### Results for point defects in crystals that contain iron: change in volume per atom and distance to the site's neighbours

For 14 point defects in crystals that contain iron, the change in volume per atom and distance to the site's neighbours were calculated with PET-OMat-S using UPET 0.3.1. The results are tabulated below.

| crystal | crystal structure | defect | change in volume (%) | mean distance to neighbours (Å) |
|---|---|---|---|---|
| AlInFe6C2 | Fm-3m | 8.33% Hf | 6.468 | 2.139 |
| FeNi3 | Cu3Au type | Cd-doped, cell of 32 atoms | 2.570 | 2.602 |
| GaFeO3 | R32 | In-doped, cell of 40 atoms | 1.877 | 2.170 |
| MnIn2FeO6 | P-6m2 | Hg-doped, cell of 30 atoms | 1.079 | 2.400 |
| Fe2CoNi2 | I4/mmm | Ga-doped, cell of 25 atoms | 1.030 | 2.543 |
| FeNiPdPt | Pmmm | 12.5% Ge | 0.973 | 2.725 |
| FeCoNiPt | Pmmm | 12.5% Zn | 0.749 | 2.642 |
| Fe7Ni | Im-3m | Cu-doped, cell of 32 atoms | 0.151 | 2.479 |
| Fe2Ni | I4/mmm | Cr-doped, −2% biaxial strain in the (001) plane, cell of 27 atoms | 0.082 | 2.521 |
| VFe2Sn | Heusler | 25% Sb | −0.142 | 2.571 |
| TiFeO3 | R3c | Ni-doped, cell of 40 atoms | −0.531 | 2.107 |
| FeB4 | Pnnm | 12.5% C | −1.036 | 1.921 |
| FeSn | P6/mmm | Al-doped, cell of 36 atoms | −1.133 | 2.575 |
| FePd | R-3m | 12.5% Ni | −2.221 | 2.655 |

No clear relation between the change in volume per atom and the distance to the site's neighbours was seen in this table. At the top of the range for change in volume per atom stood AlInFe6C2 with 8.33% Hf with 6.468 %, and at the bottom stood FePd with 12.5% Ni with −2.221 %.